# Table of density of states near the Fermi level and formation energy for crystals of three elements

The table lists the density of states near the Fermi level and formation energy of 11 crystals of three elements, calculated with r2SCAN in VASP.

```
crystal   structure  DOS within 0.2 eV of the Fermi level (states/eV per atom)  formation energy (eV/atom)
TiPtGe2      Pmc2_1                                                        0.5                      −0.477
NbMoN2     P6_3/mmc                                                        0.3                      −0.825
Hf2SiC         Pmmn                                                        0.2                      −0.745
Au4TeSe5       I4/m                                                        0.4                       0.063
Co2MoB4        Immm                                                        0.3                      −0.357
Y2Mg3Zn5       Amm2                                                        0.5                      −0.172
Al2TeO2      I4/mmm                                                        0.3                      −1.855
NbAl6W2        C222                                                        0.7                      −0.070
TaMoSi2        R-3m                                                        0.8                       0.140
YHf2Nb         Pmm2                                                        0.9                       0.208
ZrGeN2       P4/mmm                                                        0.4                      −0.610
```

Of all entries, YHf2Nb has the highest density of states near the Fermi level (0.9 states/eV per atom) and Hf2SiC the lowest density of states near the Fermi level (0.2 states/eV per atom). Most crystals with a higher formation energy also show a higher density of states near the Fermi level. Hf2SiC has a higher formation energy than Al2TeO2, −0.745 eV/atom against −1.855 eV/atom. Its density of states near the Fermi level is nevertheless lower, 0.2 states/eV per atom against 0.3 states/eV per atom. The mean density of states near the Fermi level is 0.6 states/eV per atom for the 3 crystals that contain niobium and 0.4 states/eV per atom for the others.